# Crystals that contain vanadium: formation energy and Drude plasma energy

This record gives calculated formation energy and Drude plasma energy for 15 crystals that contain vanadium. The calculations were run in GPAW with PBEsol.

| crystal | structure | formation energy (eV/atom) | Drude plasma energy (eV) |
|---|---|---|---|
| V3W | P4/mmm | −0.04 | 7.54 |
| Nb2VC3 | P-3m1 | −0.56 | 5.63 |
| Ta2V | I4/mmm | 0.03 | 7.19 |
| NbVCN | P3m1 | −0.73 | 4.15 |
| HfV2C3 | Immm | −0.53 | 4.69 |
| HfVWC3 | P3m1 | −0.43 | 4.53 |
| VC | rock salt | −0.49 | 6.20 |
| V2Ga | I4/mmm | −0.23 | 3.88 |
| VMo2 | I4/mmm | −0.13 | 7.35 |
| V2In | I4/mmm | 0.00 | 4.04 |
| Ta2VC3 | P-3m1 | −0.58 | 5.51 |
| NbVB4 | Immm | −0.76 | 6.20 |
| VWSi2Ge2 | Amm2 | −0.29 | 3.72 |
| V2Al | I4/mmm | −0.18 | 3.99 |
| VMoC2 | P-3m1 | −0.12 | 5.00 |

Of all entries, V3W had the highest Drude plasma energy (7.54 eV) and VWSi2Ge2 the lowest (3.72 eV). Across these crystals, the Drude plasma energy gave no useful indication of the formation energy. Down the series V2Al 3.99 eV, V2Ga 3.88 eV, V2In 4.04 eV, only one element changed, but the Drude plasma energy went up at some steps and down at others.